### A table of effective electron mass, effective hole mass and volume per atom for crystals that contain aluminium

For 11 crystals that contain aluminium, the effective electron mass, effective hole mass and volume per atom given below were calculated with r2SCAN in VASP 6.6.1.

| crystal | structure | electron mass (mₑ) | hole mass (mₑ) | volume per atom (Å³) |
|---|---|---|---|---|
| AlGaIn2Sb2As2 | P-4m2 | 0.035 | 0.08 | 28.6 |
| AlIn2As2P | I-4m2 | 0.080 | 0.17 | 25.6 |
| AlGa3InSbAs4 | Cm | 0.048 | 0.11 | 25.1 |
| AlIn4AsP4 | Cm | 0.093 | 0.20 | 25.1 |
| AlInS3 | Cc | 0.329 | 1.40 | 24.6 |
| AlIn3N4 | Cm | 0.104 | 0.29 | 14.2 |
| ScAlIn2O6 | Cm | 0.326 | 3.46 | 11.9 |
| Sc2AlInN4 | P4mm | 0.308 | 0.62 | 11.1 |
| Sc3Al3B2N8 | Pm | 0.433 | 1.39 | 10.8 |
| YAl2GaO6 | R3 | 0.411 | 2.29 | 10.0 |
| LuYAl2O6 | R32 | 1.141 | 0.94 | 10.0 |

- A mean volume per atom of 26.1 Å³ is found for the 4 crystals that contain arsenic, compared with 13.2 Å³ for all others.
- Ordered by volume per atom, the crystals fall roughly into the reverse order of effective electron mass.
- AlInS3 is an exception: its volume per atom is larger than that of Sc2AlInN4 (24.6 Å³ against 11.1 Å³), yet its effective electron mass is larger (0.329 mₑ against 0.308 mₑ).